Here I collect 6 crystals that contain zinc together with their elastic constant C44, Young's modulus, longitudinal speed of sound and minimum direct gap. All values come from my own r2SCAN calculations in GPAW 26.7.0.

```
crystal             C44 (GPa)  Young's modulus (GPa)  longitudinal speed of sound (km/s)  minimum direct gap (eV)
HgZnTe2 (P6_3mc)         16.1                   48.0                                 3.2                      0.5
ZnCd3Se4 (P-43m)         26.1                   49.4                                 3.8                      1.2
ZnCdSe2 (I-42d)          30.9                   58.2                                 4.0                      1.4
Zn3HgSe4 (P-4m2)         33.1                   65.2                                 3.9                      1.0
CsZn4AsP2 (P4/mmm)       21.4                   65.7                                 3.9                      0.5
ZnAlSbSe (R3m)           27.3                   77.3                                 4.6                      0.6
```

If I compare two crystals from the table, the one with the higher elastic constant C44 more often than not has the larger minimum direct gap. I would point to Zn3HgSe4 and ZnCd3Se4 as a case that goes against this. Although Zn3HgSe4 has the higher elastic constant C44 (33.1 GPa, compared with 26.1 GPa), its minimum direct gap (1.0 eV) is smaller than that of ZnCd3Se4 (1.2 eV).